Each row is one of 13 point defects in crystals that contain tantalum, and the columns give its change in volume per atom and distance to the site's neighbours as calculated with r2SCAN+D3(BJ) using the unnamed code.

| crystal | crystal structure | defect | change in volume (%) | mean distance to neighbours (Å) |
|---|---|---|---|---|
| Ti3Ta3Cu2Ru4 | P-3m1 | 8.33% Sc | 0.5 | 2.89 |
| BaSrTa2O6 | P4/mmm | N-doped, cell of 40 atoms | 0.1 | 1.95 |
| Ta2W2TeS7 | P3m1 | Al-doped, cell of 48 atoms | 0.6 | 2.65 |
| TaSe2 | P6_3/mmc | 2.78% Sb | 0.8 | 2.81 |
| Ta4SiC3 | P6_3/mmc | 25% As | 0.3 | 2.64 |
| HfTaTeSe3 | Pm | 25% Y | 2.4 | 2.77 |
| TaAl4Ir5 | P4/mmm | Ti-doped, cell of 40 atoms | -0.2 | 2.84 |
| TaTe4 | P4/mcc | V-doped, cell of 40 atoms | -0.3 | 2.83 |
| Ta2Se3S | P3m1 | I-doped, cell of 24 atoms | 2.4 | 2.86 |
| LiTaO3 | R3c | Cd-doped, cell of 40 atoms | 3.4 | 2.34 |
| TaW2MoS8 | Pmm2 | As-doped, cell of 24 atoms | 0.8 | 2.58 |
| TaS2 | R-3m | Br-doped, cell of 24 atoms | 2.0 | 2.74 |
| Ta2O5 | Pmmn | 10% Ge | 10.2 | 2.63 |

The change in volume per atom ranges from -0.3 % for V-doped TaTe4 up to 10.2 % for Ta2O5 with 10% Ge. Compare the distance to the site's neighbours and change in volume per atom columns: no clear pattern links them. The 3 crystals that contain oxygen have a mean change in volume per atom of 4.6 %, the others one of 0.9 %. With 2.65 Å and 2.63 Å, Al-doped Ta2W2TeS7 and Ta2O5 with 10% Ge are close in distance to the site's neighbours, yet their change in volume per atom is quite different, 0.6 % and 10.2 %.